## Density of states near the Fermi level, Young's modulus and bulk modulus for a set of crystals of two elements

Consider 13 crystals of two elements. For each of them, density of states near the Fermi level, Young's modulus and bulk modulus were calculated with WC, using SIESTA, and the results are collected in the table.

| crystal | DOS within 0.2 eV of the Fermi level (states/eV per atom) | Young's modulus (GPa) | bulk modulus (GPa) |
|---|---|---|---|
| ScN (rock salt) | 0.03 | 398.06 | 212.63 |
| ScRu (CsCl type) | 0.96 | 159.46 | 160.16 |
| Al3Ga (Cmmm) | 0.39 | 60.44 | 75.52 |
| BaIn3 (Cu3Au type) | 0.62 | 51.59 | 33.42 |
| MgAl3 (Cmmm) | 0.37 | 89.57 | 67.24 |
| LiPd (R-3m) | 0.32 | 92.06 | 91.01 |
| VZn3 (Cu3Au type) | 0.45 | 203.06 | 142.14 |
| NbH2 (fluorite) | 0.32 | 223.08 | 193.80 |
| Pd3Ru (Cu3Au type) | 1.53 | 257.24 | 239.02 |
| ZrAs (P6_3/mmc) | 0.31 | 181.99 | 131.14 |
| Li2La (cubic Laves) | 1.37 | 19.00 | 21.34 |
| CoCu (R-3m) | 0.96 | 216.70 | 203.40 |
| LuAg (CsCl type) | 0.53 | 101.86 | 94.40 |

Of all entries, Pd3Ru shows the highest bulk modulus (239.02 GPa), while Li2La shows the lowest (21.34 GPa). Bulk modulus and Young's modulus tend to move together here, a higher bulk modulus mostly coming with a higher Young's modulus. ScRu runs against this trend. Its bulk modulus is higher than that of VZn3 (160.16 GPa against 142.14 GPa), yet its Young's modulus is lower (159.46 GPa against 203.06 GPa).